Point defects in crystals that contain caesium: calculated density of states near the Fermi level and change in volume per atom

Below are calculated values of the density of states near the Fermi level and change in volume per atom for 6 point defects in crystals that contain caesium, obtained with PBEsol in the unnamed code.

```
crystal  crystal structure                                                            defect  DOS within 0.4 eV of the Fermi level (states/eV per atom)  change in volume (%)
CsEuSi4               Pmmm                                        Sn-doped, cell of 24 atoms                                                       1.41                  2.04
CsO2                I4/mmm  F-doped, −2% biaxial strain in the (001) plane, cell of 24 atoms                                                       1.27                  0.29
CsOs2O6              Fd-3m                                         N-doped, cell of 36 atoms                                                       0.52                 -0.11
CsAgF3              I4/mcm                                        Ba-doped, cell of 30 atoms                                                       0.28                 -0.52
CsTe2O6               R-3m                                        Se-doped, cell of 36 atoms                                                       0.03                 -2.49
CsMn2P2             I4/mmm                                        Ba-doped, cell of 25 atoms                                                       0.70                 -3.76
```

- The density of states near the Fermi level and the change in volume per atom broadly rise together: a higher density of states near the Fermi level usually comes with a larger change in volume per atom.
- A counterexample is Ba-doped CsMn2P2, whose density of states near the Fermi level (0.70 states/eV per atom) is higher than that of Ba-doped CsAgF3 (0.28 states/eV per atom) but whose change in volume per atom (-3.76 %) is smaller than the value for Ba-doped CsAgF3 (-0.52 %).
- At one end of the range sits Sn-doped CsEuSi4, whose density of states near the Fermi level is 1.41 states/eV per atom, and at the other end sits Se-doped CsTe2O6, with 0.03 states/eV per atom.